For 14 crystals of space group P3m1, elastic constant C44 and volume per atom were calculated with UPET at the PET-OMat-S level, and the results are collected below.

```
crystal,C44 (GPa),volume per atom (Å³)
Cu5Pd4Sn3,13.1,15.45
MgCd5Se4S2,14.3,28.13
AlGaIn4Sb6,16.5,34.37
AgAuPdSn,24.7,21.49
In6AsP5,25.7,26.96
AlIn2AsP2,28.4,25.43
TiWSiC3,28.9,12.26
Co2NiMo2Si4,35.8,13.87
Al4Ni3Cu2Pt,40.7,14.01
CoRhBiAs,48.5,17.76
Co2Ni6Si3Ge,50.4,11.09
B3SbAsP,95.7,14.68
Hf4TiNbN6,173.6,11.24
TiTaNbC3,196.4,10.98
```

At 196.4 GPa, the elastic constant C44 of TiTaNbC3 is the highest in the set, while Cu5Pd4Sn3 comes lowest with 13.1 GPa. In general, the elastic constant C44 is lower where the volume per atom is larger, with some exceptions. Against this trend, In6AsP5 has a larger volume per atom than Cu5Pd4Sn3 (26.96 Å³ and 15.45 Å³), but its elastic constant C44 of 25.7 GPa is higher than the 13.1 GPa of Cu5Pd4Sn3. Of the crystals listed, 3 contain titanium. Their mean elastic constant C44 is 133.0 GPa, while the remaining ones average 35.8 GPa.